**A table of densities of states near the Fermi level for crystals that contain copper**

Using LDA in ABINIT 10.8.3, we calculated the densities of states near the Fermi level of 7 crystals that contain copper, and the results are listed below. The structures used here had been relaxed beforehand with a different method, PBE. Mean atomic mass needs no calculation of the crystal. It is fixed by the formula.

| crystal | mean atomic mass (u) | DOS within 0.2 eV of the Fermi level (states/eV per atom) |
|---|---|---|
| TaCuS2 (P6_3mc) | 77.2 | 0.05 |
| Cu2PBr (R3m) | 59.5 | 0.51 |
| CaCuO2 (P4/mmm) | 33.9 | 0.18 |
| MnCuAs (P4/nmm) | 64.5 | 0.32 |
| CdCuO2 (P4/mmm) | 52.0 | 0.21 |
| CuBr2 (P2_1/c) | 74.5 | 0.66 |
| AlCu (P-1) | 45.3 | 0.22 |

There is no obvious link between mean atomic mass and density of states near the Fermi level among these crystals. For density of states near the Fermi level, the extremes are CuBr2 (0.66 states/eV per atom), with the highest value, and TaCuS2 (0.05 states/eV per atom), with the lowest value.